# Calculated ionisation energy and band gap for films that contain carbon

Below, the ionisation energy and band gap are listed for 8 films that contain carbon. These values were obtained from calculations with PBE in CP2K 2026.2. All structures used here had first been relaxed with r2SCAN.

```
crystal         crystal structure    film  ionisation energy (eV)  band gap (eV)
KCSN(010)                    Pbcm   6.6 Å                     6.1          4.371
Ag2CO3(001)                P2_1/m   4.9 Å                     5.8          1.471
BaCSNCl(010)               P2_1/m   4.6 Å                     6.4          4.189
Rb2PdC2(11-20)              P-3m1   8.0 Å                     2.6          0.729
Na2PdC2(11-20)              P-3m1   8.9 Å                     3.7          0.631
KSrCO3F(11-20)              P-6m2  13.1 Å                     5.4          3.622
MgC2(001)                  I4/mmm  16.9 Å                     6.9          2.063
Rb2PtC2(11-20)              P-3m1   5.5 Å                     1.1          0.551
```

Where the band gap is larger, the ionisation energy is mostly higher too. This does not hold for KCSN(010) and MgC2(001). The band gap of KCSN(010) is larger (4.371 eV against 2.063 eV), but its ionisation energy is lower, at 6.1 eV against 6.9 eV. Of all crystals listed, KCSN(010) has the largest band gap, at 4.371 eV, and Rb2PtC2(11-20) the smallest, at 0.551 eV.